The table lists the effective hole mass and Poisson's ratio of 7 crystals of space group C2/m. All values were calculated with PBE in the unnamed plane-wave code.

| crystal | hole mass (mₑ) | Poisson's ratio |
|---|---|---|
| Sc4GaN5 | 0.4 | 0.23 |
| Sc4In3N7 | 0.5 | 0.24 |
| KHf2BiO6 | 0.7 | 0.31 |
| KSn2BiO6 | 1.4 | 0.33 |
| Sr2SiN2Cl2 | 2.1 | 0.32 |
| Cd2Sb2O7 | 2.1 | 0.37 |
| Li7InO4 | 3.1 | 0.38 |

Li7InO4 has the largest effective hole mass in the table, 3.1 mₑ. Sc4GaN5 has the smallest effective hole mass, 0.4 mₑ. Crystals with a larger effective hole mass mostly have a higher Poisson's ratio as well. There are exceptions. Compare Sr2SiN2Cl2 and KSn2BiO6. Sr2SiN2Cl2 has the larger effective hole mass, 2.1 mₑ against 1.4 mₑ. But its Poisson's ratio is lower, 0.32 against 0.33.